This section reports calculated values of the formation energy and volume per atom for 14 crystals that contain calcium. All calculations were carried out in VASP 6.6.1 at the r2SCAN+D3(BJ) level.

```
crystal      structure  formation energy (eV/atom)  volume per atom (Å³)
SrCaBr4         P4/nmm                     -2.3203                  33.4
Ca4CI4          I4/mmm                     -1.2755                  29.2
CaMg2Cl6          C2/m                     -2.3721                  23.7
Ca2N              R-3m                     -0.9509                  23.6
CaGe2        CdI2 type                     -0.5507                  22.7
Ca3Ag3BiP2         P-6                     -0.7652                  21.6
Ca3Ag3SbP2         P-6                     -0.8345                  21.1
CaAg2H2Cl2      P4/mmm                     -0.4586                  20.6
Ca3Ag3AsP2         P-6                     -0.8996                  19.9
Ca2FeClO3       P4/nmm                     -2.6384                  14.2
Ca3Cu2Cl2O4     I4/mmm                     -2.2790                  14.1
CaSb2O6          P-31m                     -2.1819                  13.2
CaH2          fluorite                     -0.6709                  13.0
CaSbAsO6          P312                     -2.0861                  12.3
```

The formation energy ranges from -2.6384 eV/atom for Ca2FeClO3 to -0.4586 eV/atom for CaAg2H2Cl2. No clear relation between volume per atom and formation energy can be seen in this table. Although the volume per atom of CaMg2Cl6 (23.7 Å³) is close to that of Ca2N (23.6 Å³), the two differ clearly in formation energy, with -2.3721 eV/atom against -0.9509 eV/atom. The 4 crystals that contain oxygen have a mean formation energy of -2.2963 eV/atom, compared with -1.1098 eV/atom for the remaining ones. Along the series Ca3Ag3AsP2 -0.8996 eV/atom, Ca3Ag3SbP2 -0.8345 eV/atom, Ca3Ag3BiP2 -0.7652 eV/atom, in which a single element is replaced by the next one down its group, the formation energy rises at each step.